## Films that contain scandium: calculated surface energy, ionisation energy and band gap

The table below lists the surface energy, ionisation energy and band gap of 13 films that contain scandium, all calculated with r2SCAN+D3(BJ) in the unnamed plane-wave code.

```
crystal           crystal structure    film  surface energy (J/m²)  ionisation energy (eV)  band gap (eV)
ScTaO4(010)                    P2/c  11.3 Å                  1.246                   7.325          4.543
ScAlO3(11-20)                   R3c   7.7 Å                  1.948                   6.842          4.330
ScZrTaO6(100)                P4_2nm   9.6 Å                  1.491                   8.024          4.077
LaScO3(100)                    Pnma  11.5 Å                  1.476                   5.837          4.045
Y2ScAlO6(11-20)               P-6m2   7.1 Å                  1.363                   5.307          3.709
CuScO2(11-20)              P6_3/mmc   4.9 Å                  1.502                   4.138          2.266
ScInCdO4(11-20)                 R3m   8.5 Å                  1.304                   5.645          2.021
ScAl2InN4(11-20)               P3m1   8.3 Å                  1.791                   4.874          1.725
Sc4AlGaN6(010)                 C2/m   9.2 Å                  3.100                   3.508          1.339
ScGaCu2O4(11-20)              P-3m1   7.7 Å                  1.318                   4.305          1.246
ScInCu2O4(11-20)              P-3m1   6.5 Å                  1.264                   4.495          0.839
ScInN2(10-10)                  R-3m   3.8 Å                  2.129                   4.435          0.629
ScN(001)                  rock salt   6.8 Å                  1.696                   3.603          0.530
```

On the whole, crystals with a higher ionisation energy also have a larger band gap, though the pattern is not without exceptions. One exception is ScInCu2O4(11-20) compared with CuScO2(11-20). Although the ionisation energy of ScInCu2O4(11-20) is higher, at 4.495 eV against 4.138 eV, its band gap of 0.839 eV is smaller than the 2.266 eV of CuScO2(11-20). If we separate out the 9 crystals that contain oxygen, their mean ionisation energy is 5.769 eV, against 4.105 eV for the rest.